Table of crystals of four elements with maximum atomic spin moments

We calculate maximum atomic spin moments for 15 crystals of four elements with rev-vdW-DF2, running VASP 6.6.1, and list the results below. We take structures that were relaxed beforehand with PBEsol, not with the method of these calculations. The mean atomic mass is not a calculated result. It follows directly from the formula.

```
crystal,structure,max. spin moment of an atom (μB),mean atomic mass (u)
Fe2CoNi3Pd2,C2/m,2.87,70
CeCrAsS,P4/nmm,2.82,75
Fe3CoNiPd,Amm2,2.73,65
Fe3Rh3SiGe2,P-6,2.61,72
Ba2CoB6O12,R-3,2.61,28
Cr2Cu2AsP,P4mm,2.45,56
Ti2Nb3CrN6,P3m1,2.16,43
BaSrRu2O6,Imm2,1.16,52
La3Al2FeO9,Cmmm,1.09,45
MgHfFe2Re2,Pm,1.09,114
Cr3Ag2TeSe6,P-62m,0.68,81
Ba2CuB6O12,R-3,0.67,28
TiAlCo8W2,P3m1,0.60,76
TiCdH3F3,Pmmm,0.38,28
ZrCo6NiGe5,P-6m2,0.12,67
```

In this table the mean atomic mass and the maximum atomic spin moment show no clear relation. For the maximum atomic spin moment, Fe2CoNi3Pd2 leads the table with 2.87 μB, and ZrCo6NiGe5 comes last with 0.12 μB. CeCrAsS and TiAlCo8W2 have nearly the same mean atomic mass (75 u and 76 u), but their maximum atomic spin moment differs clearly: 2.82 μB against 0.60 μB.